Calculated change in volume per atom, distance to the site's neighbours and maximum gap near the Fermi level for point defects in crystals that contain sulfur

Here are 10 point defects in crystals that contain sulfur with their change in volume per atom, distance to the site's neighbours and maximum gap near the Fermi level. The values were calculated with r2SCAN, using VASP 6.6.1.

| crystal | crystal structure | defect | change in volume (%) | mean distance to neighbours (Å) | max. gap near the Fermi level (eV) |
|---|---|---|---|---|---|
| Pb4TeSe2S | Pmmm | P-doped, cell of 32 atoms | -0.7 | 2.945 | 0.346 |
| Zn5Cd3S8 | P3m1 | 12.5% Cl | 4.1 | 2.656 | 0.773 |
| Zn3CdSeS3 | R3m | 8.33% Au | 0.6 | 2.505 | 1.558 |
| CdCu2SnS4 | I-42m | 25% Mg | 5.2 | 2.452 | 0.651 |
| AgGaS2 | I-42d | 12.5% Zn | 0.2 | 2.402 | 1.345 |
| Zn2SeS | I-42m | 25% P | 0.1 | 2.322 | 2.059 |
| CdS | wurtzite | Al-doped, cell of 36 atoms | -0.5 | 2.293 | 1.631 |
| CoAsS | P2_13 | 12.5% P | 0.0 | 2.275 | 0.850 |
| HfS2 | I-42d | 10% Al | -2.6 | 2.249 | 2.441 |
| CuCSN | R3m | Mn-doped, cell of 32 atoms | 1.0 | 1.921 | 1.583 |

- The maximum gap near the Fermi level is largest for HfS2 with 10% Al (2.441 eV) and smallest for P-doped Pb4TeSe2S (0.346 eV).
- The distance to the site's neighbours and the maximum gap near the Fermi level mostly move in opposite directions here, with a larger distance to the site's neighbours usually meaning a smaller maximum gap near the Fermi level.
- The tendency does not hold for Zn3CdSeS3 with 8.33% Au and CoAsS with 12.5% P. Although Zn3CdSeS3 with 8.33% Au has a larger distance to the site's neighbours (2.505 Å against 2.275 Å), its maximum gap near the Fermi level (1.558 eV) is larger than that of CoAsS with 12.5% P (0.850 eV).
- Zn2SeS with 25% P and Mn-doped CuCSN go against the trend as well. The distance to the site's neighbours of Zn2SeS with 25% P is larger (2.322 Å compared with 1.921 Å), but its maximum gap near the Fermi level (2.059 eV) is larger than that of Mn-doped CuCSN (1.583 eV).
- A similar distance to the site's neighbours does not guarantee a similar maximum gap near the Fermi level. CoAsS with 12.5% P and HfS2 with 10% Al sit at 2.275 Å and 2.249 Å, yet their maximum gap near the Fermi level values are 0.850 eV and 2.441 eV.